# Maximum gap near the Fermi level and substitution energy calculated for sulfur-doped crystals

For 10 sulfur-doped crystals, the maximum gap near the Fermi level and substitution energy were computed at the PBE+D3(BJ) level with GPAW 26.7.0. The results are collected in the table.

```
crystal        crystal structure                                                               defect  max. gap near the Fermi level (eV)  substitution energy (eV)
SiPBr                       Ima2                                            S-doped, cell of 30 atoms                               0.720                      0.36
Ga4TeSe3                    P3m1                                            S-doped, cell of 32 atoms                               0.553                     -0.23
YIO                       P4/nmm                                            S-doped, cell of 24 atoms                               3.216                      2.09
SnSe2                  CdI2 type                                            S-doped, cell of 27 atoms                               0.364                     -0.24
WSe2                    P6_3/mmc                                            S-doped, cell of 24 atoms                               0.857                     -0.59
ZrPCl                       P3m1  S-doped, +2.4% biaxial strain in the (0001) plane, cell of 27 atoms                               1.469                      1.30
Sc2BiSbTe2Se4                 P1                                            S-doped, cell of 30 atoms                               0.514                     -0.46
Ga4Te3Se                    P3m1                                            S-doped, cell of 32 atoms                               0.274                     -0.13
MoSe2                   P6_3/mmc                                            S-doped, cell of 24 atoms                               0.717                     -0.49
W3MoSe8                     Pmm2                                            S-doped, cell of 24 atoms                               0.798                     -0.59
```

The maximum gap near the Fermi level and the substitution energy do not appear to be related in any clear way here. The mean maximum gap near the Fermi level amounts to 0.582 eV among the 7 crystals that contain selenium and to 1.802 eV among the rest.

For the defect energies, neutral defects and exchange of atoms with the pure elements are assumed.